**Density of states near the Fermi level and outward shift of the neighbours computed for a set of indium vacancies**

For this entry we calculated the density of states near the Fermi level and outward shift of the neighbours of 17 indium vacancies, using r2SCAN as implemented in the unnamed plane-wave code.

```
crystal,crystal structure,defect,DOS within 0.4 eV of the Fermi level (states/eV per atom),mean outward shift of neighbours (Å)
Al3In,I4/mmm,"In vacancy, cell of 35 atoms",0.43,-0.12
In4CuAg,I422,"In vacancy, cell of 23 atoms",0.40,-0.05
LiLaIn6,P4/mmm,"In vacancy (next to 8 In and 4 La), cell of 31 atoms",0.45,-0.03
In2Ni3S2,R-3m,"In vacancy (6-fold site), cell of 27 atoms",0.43,0.13
Ca3InO,Pm-3m,"In vacancy, cell of 34 atoms",0.43,0.07
ScInCu,P6_3/mmc,"In vacancy, cell of 35 atoms",0.60,-0.02
In7Sb2As5,Immm,"In vacancy (site 2 of 4), cell of 27 atoms",0.54,0.14
In2AsN,R3m,"In vacancy (3-fold site), −2% biaxial strain in the (0001) plane, cell of 27 atoms",0.23,0.49
In5Ag2,C2/m,"In vacancy (site 3 of 3), cell of 27 atoms",0.36,-0.18
In4As2PN,R3m,"In vacancy (next to 1 N), cell of 31 atoms",0.27,0.22
ScInTe2,R3m,"In vacancy, cell of 27 atoms",0.15,0.00
Y2InTl5,I4/mmm,"In vacancy, cell of 31 atoms",0.48,-0.05
Zr2InC,P6_3/mmc,"In vacancy, cell of 31 atoms",0.37,0.00
In3Cu8Sn,R3m,"In vacancy (next to 12 Cu, 1 In and 3 Sn), cell of 35 atoms",0.28,-0.07
InAg6Sn,P4/mmm,"In vacancy, cell of 31 atoms",0.31,-0.04
In4Au,I4/mmm,"In vacancy (12-fold site), cell of 24 atoms",0.40,-0.10
RbIn2Au4,I4/mcm,"In vacancy, cell of 27 atoms",0.30,-0.03
```

We see no clear connection between the density of states near the Fermi level and the outward shift of the neighbours in these crystals. No crystal in the table has a density of states near the Fermi level above that of the In vacancy in ScInCu (0.60 states/eV per atom) or below that of the In vacancy in ScInTe2 (0.15 states/eV per atom).